For this table I ran UPET 0.3.1 with PET-MAD-S 1.6 on 11 crystals of space group Fmmm that contain niobium and took their mean nearest-neighbour distance, density and lattice parameter b from the output. The mean atomic mass is not something I calculated. It follows directly from the formula.

| crystal | mean nearest-neighbour distance (Å) | mean atomic mass (u) | density (g/cm³) | b (Å) |
|---|---|---|---|---|
| NbW6 | 2.742 | 171 | 17.49 | 4.50 |
| NbW2 | 2.738 | 154 | 15.34 | 4.52 |
| Nb2W3 | 2.755 | 147 | 14.63 | 4.53 |
| NbW2Mo2 | 2.732 | 130 | 13.29 | 4.51 |
| Nb3W2 | 2.758 | 129 | 12.43 | 4.54 |
| Nb2W | 2.783 | 123 | 11.76 | 4.58 |
| TaNb2 | 2.855 | 122 | 11.13 | 4.68 |
| Hf2Nb3 | 2.847 | 127 | 10.75 | 4.94 |
| NbMo4 | 2.719 | 95 | 9.78 | 4.50 |
| NbMo2 | 2.712 | 95 | 9.59 | 4.52 |
| Nb2F | 2.074 | 68 | 7.12 | 4.45 |

Where the lattice parameter b is larger, the mean nearest-neighbour distance is mostly larger as well. I'd point out NbMo2 and NbW6 as a counterexample. NbMo2 has a lattice parameter b of 4.52 Å and NbW6 one of 4.50 Å, while their mean nearest-neighbour distances are 2.712 Å and 2.742 Å, so the mean nearest-neighbour distance of NbMo2 is smaller. The lattice parameter b ranges from 4.45 Å for Nb2F up to 4.94 Å for Hf2Nb3.